The following table contains the band gaps of 6 crystals that contain aluminium. These values were obtained by calculation with revPBE, run in FLEUR MaX-R8.1. These calculations were based on structures that had earlier been relaxed with PBE. The column of mean atomic mass followed from the formula alone and was not part of the calculated results.

\begin{tabular}{lrrr}
\hline
crystal & structure & band gap (eV) & mean atomic mass (u) \\
\hline
Al2O3 & R-3c & 5.94 & 20.4 \\
AlCuO2 & R-3m & 1.79 & 30.6 \\
Y2AlN3 & Immm & 0.73 & 41.1 \\
Al4SbAsP2 & P-42m & 0.64 & 45.8 \\
Al3NiAg & P3m1 & 0.00 & 49.5 \\
AlInFe2Cu2 & P-6m2 & 0.00 & 63.4 \\
\hline
\end{tabular}

Crystals with a larger band gap tended to have a lower mean atomic mass. It is known that revPBE tends to give band gaps below the measured values.